The table below lists the elastic constant C13, longitudinal speed of sound and elastic constant C33 of 12 crystals of space group I-4m2 that contain arsenic, calculated with MACE-MPA-0 in MACE 0.3.16.

| crystal | C13 (GPa) | longitudinal speed of sound (km/s) | C33 (GPa) |
|---|---|---|---|
| AlIn2SbAs2 | 45.1 | 4.1 | 72.9 |
| Ga3As2P | 54.0 | 5.1 | 100.2 |
| AlGa2SbAs2 | 48.3 | 4.5 | 90.3 |
| In2BAsP2 | 68.1 | 4.3 | 119.4 |
| AlIn2AsP2 | 58.4 | 5.1 | 100.1 |
| In3As2P | 49.0 | 4.2 | 75.7 |
| BaFeCoAs2 | 76.2 | 4.4 | 101.4 |
| In2CuAsSe2 | 43.1 | 3.8 | 67.8 |
| Al3As2P | 72.3 | 6.5 | 115.2 |
| AlGa4As4P | 56.3 | 5.1 | 100.5 |
| Al5As4P | 71.7 | 6.3 | 114.5 |
| In5Sb2As3 | 39.3 | 3.6 | 58.6 |

Of all entries, In5Sb2As3 has the lowest longitudinal speed of sound at 3.6 km/s, and Al3As2P the highest at 6.5 km/s. In general, the longitudinal speed of sound tends to be higher where the elastic constant C33 is higher, though not in every case. In2BAsP2 goes against this trend. Its elastic constant C33 is higher than that of Ga3As2P, 119.4 GPa against 100.2 GPa. Yet its longitudinal speed of sound is lower, 4.3 km/s against 5.1 km/s. Likewise, BaFeCoAs2 has a higher elastic constant C33 than AlIn2AsP2 (101.4 GPa and 100.1 GPa), and yet the longitudinal speed of sound of BaFeCoAs2, 4.4 km/s, is lower than that of AlIn2AsP2, 5.1 km/s. Averaged over the 7 crystals that contain phosphorus, the longitudinal speed of sound is 5.2 km/s, compared with 4.1 km/s for the rest.